We computed distance to the site's neighbours and change in volume per atom with PBE in VASP 6.6.1 for 17 point defects in crystals that contain scandium, and the table gives the results.

```json
[
  {"crystal": "ScInN2", "crystal structure": "P-3m1", "defect": "Zn-doped, cell of 36 atoms", "mean distance to neighbours (Å)": 2.318, "change in volume (%)": -0.93},
  {"crystal": "Mg2Sc", "crystal structure": "I4_1/amd", "defect": "6.25% In", "mean distance to neighbours (Å)": 3.326, "change in volume (%)": -0.41},
  {"crystal": "ScGaN2", "crystal structure": "R-3m", "defect": "Al-doped, +1% biaxial strain in the (0001) plane, cell of 28 atoms", "mean distance to neighbours (Å)": 2.139, "change in volume (%)": -0.27},
  {"crystal": "ScZnInO4", "crystal structure": "R3m", "defect": "25% Li", "mean distance to neighbours (Å)": 2.108, "change in volume (%)": -0.26},
  {"crystal": "LiScCoH5", "crystal structure": "P4/nmm", "defect": "Hf-doped, cell of 32 atoms", "mean distance to neighbours (Å)": 2.150, "change in volume (%)": 0.02},
  {"crystal": "ScOs2", "crystal structure": "P6_3/mmc", "defect": "25% Zr", "mean distance to neighbours (Å)": 3.097, "change in volume (%)": 0.29},
  {"crystal": "ScPt3", "crystal structure": "Cu3Au type", "defect": "Zr-doped, cell of 32 atoms", "mean distance to neighbours (Å)": 2.838, "change in volume (%)": 0.32},
  {"crystal": "ScAlInN3", "crystal structure": "P3m1", "defect": "C-doped, cell of 48 atoms", "mean distance to neighbours (Å)": 2.264, "change in volume (%)": 0.49},
  {"crystal": "Y3Sc4N7", "crystal structure": "R3m", "defect": "4.76% C", "mean distance to neighbours (Å)": 2.379, "change in volume (%)": 0.53},
  {"crystal": "ScAlN2", "crystal structure": "P3m1", "defect": "25% Cd", "mean distance to neighbours (Å)": 2.366, "change in volume (%)": 0.68},
  {"crystal": "Y3Sc2In3N8", "crystal structure": "Pm", "defect": "Zr-doped, cell of 32 atoms", "mean distance to neighbours (Å)": 2.135, "change in volume (%)": 0.76},
  {"crystal": "ScAl3O6", "crystal structure": "R3", "defect": "Zr-doped, cell of 40 atoms", "mean distance to neighbours (Å)": 2.168, "change in volume (%)": 0.90},
  {"crystal": "Sc2AlN3", "crystal structure": "P2/m", "defect": "16.7% C", "mean distance to neighbours (Å)": 2.223, "change in volume (%)": 2.06},
  {"crystal": "ScN", "crystal structure": "zinc blende", "defect": "S-doped, cell of 32 atoms", "mean distance to neighbours (Å)": 2.465, "change in volume (%)": 3.20},
  {"crystal": "ScAlCl6", "crystal structure": "R-3", "defect": "Hg-doped, cell of 32 atoms", "mean distance to neighbours (Å)": 2.627, "change in volume (%)": 3.23},
  {"crystal": "Y3Sc2AlN6", "crystal structure": "P2/m", "defect": "S-doped, cell of 24 atoms", "mean distance to neighbours (Å)": 2.531, "change in volume (%)": 3.75},
  {"crystal": "Sc3GaN4", "crystal structure": "R-3m", "defect": "25% S", "mean distance to neighbours (Å)": 2.582, "change in volume (%)": 13.41}
]
```

Sorting the table by distance to the site's neighbours does not bring the change in volume per atom into any clear order.